Table of lattice parameter a and maximum zone-centre phonon frequency without LO shift: crystals of the Cu3Au type that contain cobalt

This table holds lattice parameter a and maximum zone-centre phonon frequency without LO shift of 6 crystals of the Cu3Au type that contain cobalt. Each value is a SevenNet-0 result from SevenNet 0.13.0.

| crystal | a (Å) | max. phonon at Γ, no LO shift (cm⁻¹) |
|---|---|---|
| TiCo3 | 3.6005 | 245.7 |
| NbCo3 | 3.6496 | 206.1 |
| TaCo3 | 3.6409 | 200.7 |
| Co3W | 3.6019 | 222.6 |
| Co3Mo | 3.5969 | 226.2 |
| CoCu3 | 3.6102 | 221.9 |

Of all entries, NbCo3 shows the largest lattice parameter a (3.6496 Å) and Co3Mo the smallest (3.5969 Å). The table shows a tendency: a higher maximum zone-centre phonon frequency without LO shift goes mostly with a smaller lattice parameter a. TiCo3 and Co3Mo go against this. TiCo3 has the higher maximum zone-centre phonon frequency without LO shift (245.7 cm⁻¹ against 226.2 cm⁻¹), yet its lattice parameter a is larger: 3.6005 Å against 3.5969 Å.